Films that contain silicon: minimum direct gap, electron affinity and ionisation energy

Here we compare 9 films that contain silicon by their minimum direct gap, electron affinity and ionisation energy. All values come from calculations with PBEsol in GPAW.

| crystal | crystal structure | film | minimum direct gap (eV) | electron affinity (eV) | ionisation energy (eV) |
|---|---|---|---|---|---|
| SiGeN2O(010) | Cm | 6.0 Å | 1.925 | 4.47 | 6.4 |
| Si3Ge4C(010) | Cm | 3.8 Å | 0.612 | 4.47 | 4.9 |
| SiS2(110) | I-42d | 13.6 Å | 2.453 | 4.36 | 6.7 |
| Si2GeC(010) | Cm | 3.5 Å | 0.922 | 4.09 | 4.9 |
| Si2N2O(010) | Cmc2_1 | 5.5 Å | 2.810 | 3.75 | 6.4 |
| SiGe(0001) | P-6m2 | 6.4 Å, H-capped | 1.162 | 3.61 | 4.6 |
| CaLi4MgSi2(11-20) | R3m | 11.2 Å | 0.208 | 3.43 | 3.6 |
| ZrSiO4(100) | I4_1/amd | 9.9 Å | 4.390 | 3.27 | 7.5 |
| Y2Si2O7(010) | P2_1/c | 16.2 Å | 4.250 | 2.33 | 6.6 |

The smallest minimum direct gap belongs to CaLi4MgSi2(11-20) (0.208 eV), the largest minimum direct gap to ZrSiO4(100) (4.390 eV). In most cases, a crystal with a larger minimum direct gap also shows a higher ionisation energy. SiGe(0001) runs against this tendency: its minimum direct gap is larger than that of Si3Ge4C(010) (1.162 eV against 0.612 eV), yet its ionisation energy is lower (4.6 eV against 4.9 eV). On average, the minimum direct gap is 3.344 eV for the 4 crystals that contain oxygen and 1.071 eV for the rest.